## Minimum direct gaps across a set of crystals of space group P6_3/mmc that contain sulfur

The table lists 6 crystals of space group P6_3/mmc that contain sulfur together with their minimum direct gaps, as calculated with PBE0 in VASP. The crystal structures were relaxed beforehand with r2SCAN. The mean atomic mass needs no calculation, since the formula fixes it.

```
crystal,mean atomic mass (u),minimum direct gap (eV)
AlAuS2,72,3.43
AlCuS2,39,3.45
AlAgS2,50,3.62
BaPtS3,86,2.50
LiAlS2,25,4.04
BaPdS3,68,1.79
```

On the whole, the mean atomic mass goes down as the minimum direct gap goes up, although some crystals may not fit the trend. Compare AlAuS2 with BaPdS3. The minimum direct gap is larger for AlAuS2 (3.43 eV against 1.79 eV), but the mean atomic mass of AlAuS2 is higher (72 u against 68 u). Here is the minimum direct gap along one group: AlCuS2 3.45 eV, AlAgS2 3.62 eV, AlAuS2 3.43 eV. It neither rises nor falls all the way.